### Results for crystals with the Heusler structure that contain molybdenum: formation energy, density and lattice parameter a

Below are the formation energy, density and lattice parameter a of 9 crystals with the Heusler structure that contain molybdenum, all calculated with MACE-MPA-0 using MACE 0.3.16.

| crystal | formation energy (eV/atom) | density (g/cm³) | a (Å) |
|---|---|---|---|
| AlCo2Mo | -0.21 | 8.0 | 5.85 |
| TaNbMo2 | -0.15 | 11.4 | 6.47 |
| NbWMo2 | -0.10 | 11.9 | 6.40 |
| TiNbMo2 | -0.10 | 8.3 | 6.42 |
| ZrNbMo2 | -0.01 | 8.7 | 6.59 |
| TiAlMo2 | -0.01 | 7.2 | 6.26 |
| Ni2MoSn | 0.12 | 9.7 | 6.10 |
| AlRuMo2 | 0.16 | 8.8 | 6.23 |
| NbNiMo2 | 0.23 | 9.5 | 6.22 |

In this set, NbWMo2 has the highest density and TiAlMo2 the lowest density, with values of 11.9 g/cm³ and 7.2 g/cm³. Knowing the density of a crystal in this set says little about its lattice parameter a. Averaged over the 3 crystals that contain aluminium, the density is 8.0 g/cm³. For the rest it is 9.9 g/cm³.